This table contains calculated values of effective electron mass and formation energy for 19 crystals that contain barium. The calculations used r2SCAN and were carried out in the unnamed plane-wave code.

```
crystal        structure  electron mass (mₑ)  formation energy (eV/atom)
Ba4Zr2SnPbO12     I4/mmm               0.296                       −2.90
Ba4ZnCd3Se4O4         Pm               0.349                       −1.77
Ba2InPO6          P4/mmm               0.264                       −2.30
BaSr2Ti3O9         P-3m1               0.614                       −3.44
Ba2TaAsO6          Fm-3m               0.693                       −2.67
BaSr2Zr2SnO9        Cmmm               0.879                       −3.20
BaTiAl2O6         P4/mmm               1.041                       −2.81
BaCa3Ti4O12        Im-3m               0.596                       −3.38
BaSrZr2O6           Pmm2               0.527                       −3.57
Ba2Sr2RuMoO8        Amm2               0.693                       −2.57
BaZrTi2O7           Imma               0.890                       −3.31
BaSrZrTiO6         F-43m               0.653                       −3.50
BaSrCa2Nb2O9       P-3m1               0.827                       −3.08
BaCaZr2O6         P4/mmm               0.522                       −3.50
BaSrZr2O6           Amm2               0.524                       −3.57
Ba2In2O5            Ima2               0.275                       −2.32
Ba4SrZr5O15         Cmmm               0.519                       −3.59
Ba4CaZr5O15         Cmmm               0.524                       −3.56
BaSc2SnO6            R32               0.454                       −2.90
```

The highest formation energy in the table belongs to Ba4ZnCd3Se4O4 (−1.77 eV/atom), the lowest to Ba4SrZr5O15 (−3.59 eV/atom). Formation energy and effective electron mass do not follow each other in any evident way here. Averaged over the 9 crystals that contain zirconium, the formation energy is −3.41 eV/atom. Averaged over the rest, it is −2.72 eV/atom.